Band gap and surface energy computed for films with (001) faces

Calculated values of band gap and surface energy for 10 films with (001) faces follow. Method: PBE, program: VASP 6.6.1.

```
crystal       crystal structure    film  band gap (eV)  surface energy (J/m²)
HfSiO4(001)              I4_1/a   7.9 Å            4.6                   0.89
Sc2AlN3(001)               Immm   9.2 Å            0.9                   2.50
CdSnO3(001)                Pnma  11.1 Å            0.6                   1.02
CoPdSi2(001)               P2_1  14.0 Å            0.0                   1.12
TiO2(001)                P2_1/c   7.5 Å            2.8                   0.52
AlGaS3(001)                C2/m   6.9 Å            1.9                   0.52
Fe(001)                     bcc   5.7 Å            0.0                   2.54
WGe(001)                  P2_13   5.0 Å            0.0                   1.44
TiSi2(001)                 Cmcm  12.5 Å            0.0                   1.56
NbC(001)              rock salt  17.9 Å            0.0                   1.41
```

For the remaining entries the mean band gap is 0.4 eV, against 2.7 eV for the 3 that contain oxygen. The band gap and the surface energy tend to move in opposite directions across the table. Counterexample: Sc2AlN3(001), band gap 0.9 eV, surface energy 2.50 J/m², against CoPdSi2(001), band gap 0.0 eV, surface energy 1.12 J/m². The band gap is larger for Sc2AlN3(001), the surface energy higher.